## Crystals that contain thorium: formation energy and elastic constant C33

The entries in the table are the formation energy and elastic constant C33 of 10 crystals that contain thorium, computed with PBEsol in the unnamed code.

```
crystal	structure	formation energy (eV/atom)	C33 (GPa)
ThCs2F6	P-62m	-3.598	114
ThAs2	P4/nmm	-1.062	132
ThNi2Si2	I4/mmm	-0.910	248
ThAlRh	P-62m	-0.882	204
ThSb2	P4/nmm	-0.802	108
ThRu3Si2	P6/mmm	-0.753	305
Th2Sn	I4/mcm	-0.458	115
ThZn2	P6/mmm	-0.259	88
ThAl4C4	I4/m	-0.230	384
ThCd3	P6_3/mmc	-0.158	129
```

The highest formation energy in the table belongs to ThCd3 (−0.158 eV/atom), the lowest to ThCs2F6 (−3.598 eV/atom). No clear trend links the formation energy to the elastic constant C33 among the entries listed.